Results for point defects in crystals that contain nitrogen: change in volume per atom and distance to the site's neighbours

The table lists the change in volume per atom and distance to the site's neighbours of 9 point defects in crystals that contain nitrogen. All values were calculated with PBEsol in VASP 6.6.1.

```
crystal    crystal structure                                                              defect  change in volume (%)  mean distance to neighbours (Å)
Ca6Pb2SeN              Fm-3m                                          Cl-doped, cell of 40 atoms                -1.280                            2.756
ScN                   I4/mmm                   6.25% Sr, +1.6% biaxial strain in the (001) plane                 1.605                            2.408
ZnGeN2                  R-3m                                          In-doped, cell of 28 atoms                 3.433                            2.253
TaNbN2                 P-6m2                                           O-doped, cell of 36 atoms                 0.259                            2.234
Zr3HfN4                P-3m1                                                            16.7% Ti                -2.515                            2.195
GaIn3AsN3                 Cm  C-doped, +1% biaxial strain in the (11-20) plane, cell of 32 atoms                 0.008                            2.146
Sc3AlN4                 C2/m                                                            16.7% Ti                -2.963                            2.123
Al5InN6                 P3m1                                                             16.7% O                 4.098                            1.919
Si5GeN8                   Cc                                           B-doped, cell of 28 atoms                -2.388                            1.593
```

The table shows no clear relation between the change in volume per atom and the distance to the site's neighbours. In distance to the site's neighbours, Cl-doped Ca6Pb2SeN leads the table with 2.756 Å. B-doped Si5GeN8 comes last with 1.593 Å.